**Calculated maximum zone-centre phonon frequency without LO shift, volume per atom and density across crystals that contain antimony**

Calculations with PBE in VASP supply the maximum zone-centre phonon frequency without LO shift, volume per atom and density of 15 crystals that contain antimony, which the following table sets side by side. The formula alone fixes the mean atomic mass, so this column is not a computed result.

| crystal | max. phonon at Γ, no LO shift (cm⁻¹) | volume per atom (Å³) | density (g/cm³) | mean atomic mass (u) |
|---|---|---|---|---|
| V6SnSb (Pm-3) | 261 | 15.140 | 7.49 | 68.27 |
| Al2Sb4As3P3 (P3m1) | 475 | 31.368 | 3.79 | 71.56 |
| AlNi2Sb (Pmm2) | 312 | 15.014 | 7.36 | 66.53 |
| Ba2AgSb (Heusler) | 87 | 36.383 | 5.75 | 126.07 |
| AlIn2Sb2P (P3m1) | 311 | 30.934 | 4.75 | 88.52 |
| BaSb2O6 (P-31m) | 623 | 16.425 | 5.36 | 52.98 |
| LaTiSbO6 (P312) | 644 | 13.939 | 5.35 | 44.95 |
| Sb2Te2Se (Cm) | 176 | 32.757 | 5.86 | 115.54 |
| KV2SbO8 (R-3) | 1002 | 16.262 | 3.32 | 32.56 |
| MgSb2O6 (P-42_1m) | 771 | 12.012 | 5.59 | 40.42 |
| PdSb2 (Pa-3) | 181 | 23.548 | 8.23 | 116.65 |
| K3Au3Sb2 (R-3m) | 180 | 31.927 | 6.19 | 118.97 |
| Ga2SbAs2P (Imm2) | 293 | 26.378 | 4.64 | 73.67 |
| Al3GaSb2As2 (Fmm2) | 338 | 26.801 | 4.21 | 68.00 |
| InSn2Sb (Heusler) | 78 | 28.091 | 7.00 | 118.50 |

The maximum zone-centre phonon frequency without LO shift ranges from 78 cm⁻¹ for InSn2Sb up to 1002 cm⁻¹ for KV2SbO8. Crystals with a higher mean atomic mass mostly have a lower maximum zone-centre phonon frequency without LO shift. The trend does not hold for Al2Sb4As3P3 and AlNi2Sb. The mean atomic mass of Al2Sb4As3P3 (71.56 u) exceeds that of AlNi2Sb (66.53 u), while the maximum zone-centre phonon frequency without LO shift of Al2Sb4As3P3 (475 cm⁻¹) is higher than the 312 cm⁻¹ of AlNi2Sb. The mean maximum zone-centre phonon frequency without LO shift reaches 760 cm⁻¹ in the 4 crystals that contain oxygen and 245 cm⁻¹ in the remaining crystals.

Volumes from PBE tend to come out a little larger than measured, which makes the densities slightly too low.